Maximum atomic spin moment and change in volume per atom of point defects in crystals that contain rubidium

This table covers 10 point defects in crystals that contain rubidium. The columns give maximum atomic spin moment and change in volume per atom, calculated with PBE in GPAW 26.7.0.

| crystal | crystal structure | defect | max. spin moment of an atom (μB) | change in volume (%) |
|---|---|---|---|---|
| Rb2PdC2 | P-3m1 | P-doped, −0.75% biaxial strain in the (0001) plane, cell of 30 atoms | 0.08 | 1.9 |
| Rb2PbO3 | Cmc2_1 | Al-doped, cell of 36 atoms | 0.38 | −2.5 |
| Rb2MnS2 | Ibam | 25% Ba | 3.76 | −4.9 |
| Rb2SnBr6 | Fm-3m | 4.17% Te | 0.34 | 0.7 |
| RbNaHI | P4mm | 12.5% Te | 0.28 | −0.2 |
| Cs2Rb2PCl | R-3m | Se-doped, cell of 24 atoms | 0.09 | 0.0 |
| RbI | CsCl type | Te-doped, cell of 32 atoms | 0.30 | 0.0 |
| CsRbCl2O6 | R3m | Se-doped, cell of 30 atoms | 0.14 | 1.4 |
| Rb2CaSnCl6 | R3 | Sr-doped, cell of 30 atoms | 0.26 | 1.1 |
| Rb3BrCl2 | P-6m2 | Se-doped, cell of 24 atoms | 0.35 | 0.2 |

Sorted by maximum atomic spin moment, the crystals show a mostly falling change in volume per atom. A crystal with a larger maximum atomic spin moment usually has a smaller change in volume per atom. Se-doped Rb3BrCl2 and RbNaHI with 12.5% Te break the trend. The maximum atomic spin moment is larger for Se-doped Rb3BrCl2 (0.35 μB) than for RbNaHI with 12.5% Te (0.28 μB). The change in volume per atom is larger for Se-doped Rb3BrCl2 (0.2 %) than for RbNaHI with 12.5% Te (−0.2 %). Rb2MnS2 with 25% Ba has the largest maximum atomic spin moment in the table, 3.76 μB. The smallest maximum atomic spin moment belongs to P-doped Rb2PdC2, with 0.08 μB.